### Point defects in crystals that contain antimony: change in volume per atom and distance to the site's neighbours

The table lists change in volume per atom and distance to the site's neighbours for 13 point defects in crystals that contain antimony, calculated with MACE-MPA-0 in MACE 0.3.16.

| crystal | crystal structure | defect | change in volume (%) | mean distance to neighbours (Å) |
|---|---|---|---|---|
| AlInSbAs | P3m1 | Zn-doped, cell of 36 atoms | 0.111 | 2.62 |
| RuSb2 | Pnnm | 12.5% Sn | 0.242 | 2.91 |
| ScGaSb2 | R-3m | 14.3% Zn | -0.482 | 2.84 |
| Ga5SbAs2P2 | R3m | Zn-doped, cell of 30 atoms | -0.110 | 2.51 |
| GaSb | zinc blende | 25% Si | -1.368 | 2.64 |
| TiSb2 | I4/mcm | Ge-doped, cell of 24 atoms | -1.035 | 2.87 |
| Ga2InSbAs2 | Imm2 | Zn-doped, −1% biaxial strain in the (001) plane, cell of 30 atoms | -0.137 | 2.52 |
| InSb | zinc blende | Co-doped, cell of 32 atoms | -3.100 | 2.47 |
| InBSbN | R3m | C-doped, cell of 28 atoms | -0.095 | 1.52 |
| Al2SbAs | P-4m2 | Cd-doped, cell of 32 atoms | 1.496 | 2.74 |
| In5Sb4P | R3m | Si-doped, cell of 30 atoms | -1.887 | 2.58 |
| CaSb2O6 | P-31m | 2.08% N | 0.279 | 2.02 |
| Sb4Te5Se | Cm | 12.5% Si | -0.150 | 2.99 |

Within this set, distance to the site's neighbours does not follow change in volume per atom in any clear way. Of all entries, Cd-doped Al2SbAs shows the largest change in volume per atom (1.496 %) and Co-doped InSb the smallest (-3.100 %).